Listed here are 10 crystals of space group I-42m together with their minimum direct gap and effective electron mass, as calculated in GPAW at the LDA level. The geometries come from an earlier relaxation with r2SCAN. Unlike the other columns, the mean atomic mass is fixed by the formula and was not calculated.

```
crystal	minimum direct gap (eV)	electron mass (mₑ)	mean atomic mass (u)
BaZrAl2O6	2.938	2.04	37.85
ZrAl2PbO6	2.809	0.94	44.84
SrZrAl2O6	2.775	1.28	32.88
LiMg2InS4	2.480	0.28	37.33
KHf2BiO6	2.397	0.47	70.11
KMg2InS4	2.079	0.27	41.35
Zn2AgBO4	1.309	0.28	39.18
Mg2GaCuSe4	0.886	0.11	62.22
BeAg2GeS4	0.587	0.16	53.20
ZnBeSi2As4	0.548	0.16	53.78
```

The effective electron mass and the minimum direct gap tend to go up and down together across the table. Compare Mg2GaCuSe4 and ZnBeSi2As4: the minimum direct gap is larger for Mg2GaCuSe4 (0.886 eV as opposed to 0.548 eV), yet the effective electron mass of Mg2GaCuSe4 is smaller, at 0.11 mₑ against 0.16 mₑ.